For 12 crystals with the zinc-blende structure, the Fermi velocity, density and mean nearest-neighbour distance listed here come from calculations with PBE, carried out in VASP. One column stands apart: the mean atomic mass is read off the formula, not obtained from the calculations.

| crystal | mean Fermi velocity (×10⁵ m/s) | density (g/cm³) | mean nearest-neighbour distance (Å) | mean atomic mass (u) |
|---|---|---|---|---|
| BiSb | 5.16 | 6.025 | 3.09 | 165.37 |
| TiAs | 2.67 | 4.257 | 2.50 | 61.39 |
| CdAs | 5.33 | 5.378 | 2.66 | 93.67 |
| YTe | 4.45 | 4.445 | 2.97 | 108.25 |
| TaAs | 2.78 | 8.682 | 2.51 | 127.94 |
| FeN | 3.67 | 6.120 | 1.83 | 34.93 |
| InS | 4.62 | 3.875 | 2.73 | 73.44 |
| MnSi | 4.85 | 3.468 | 2.35 | 41.51 |
| NbP | 2.91 | 4.737 | 2.42 | 61.94 |
| NiSb | 6.63 | 6.446 | 2.47 | 90.23 |
| RhGe | 8.12 | 6.968 | 2.39 | 87.77 |
| MoC | 3.66 | 6.969 | 2.03 | 53.98 |

As a rule, crystals with a larger mean nearest-neighbour distance here also have a higher mean atomic mass, though the pattern is not without exceptions. The comparison between TiAs and RhGe breaks the pattern. The mean nearest-neighbour distance is 2.50 Å for TiAs and 2.39 Å for RhGe, but the mean atomic mass of TiAs, 61.39 u, is lower than the 87.77 u found for RhGe. A second exception involves InS and TaAs: InS has the larger mean nearest-neighbour distance, 2.73 Å against 2.51 Å, yet its mean atomic mass is lower, at 73.44 u compared with 127.94 u for TaAs. Although TiAs and TaAs share almost the same mean nearest-neighbour distance, namely 2.50 Å and 2.51 Å, they differ markedly in mean atomic mass, with 61.39 u and 127.94 u.